We calculated Fermi velocity and density of states near the Fermi level for 11 crystals that contain carbon. The method was WC, and the program was FLEUR MaX-R8.1. The geometries used here were relaxed with PBEsol first. The mean atomic mass is not a result of the calculations. It follows from the formula.

```
crystal	structure	mean Fermi velocity (×10⁵ m/s)	mean atomic mass (u)	DOS within 0.2 eV of the Fermi level (states/eV per atom)
V2C	CdI2 type	2.23	37.96	0.53
TiSnC2	R-3m	5.10	47.65	0.21
ZrC	rock salt	5.63	51.62	0.15
TaSiC2	R3m	3.71	58.26	0.39
GaAgC	half-Heusler	6.23	63.20	0.19
TiWC2	P-6m2	2.66	63.93	0.67
TaVC2	P-6m2	2.76	63.98	0.96
HfNbC2	P4/mmm	7.07	73.85	0.30
TaNbC2	P4/mmm	8.63	74.47	0.33
NbWC	R3m	5.06	96.25	0.59
W2SiC	P-6m2	4.89	101.94	0.32
```

On the whole, the Fermi velocity drops as the density of states near the Fermi level rises. One exception involves TaNbC2 and TiSnC2. Of the two, TaNbC2 has the higher density of states near the Fermi level, 0.33 states/eV per atom to 0.21 states/eV per atom. Its Fermi velocity, at 8.63 ×10⁵ m/s, is higher than the 5.10 ×10⁵ m/s of TiSnC2.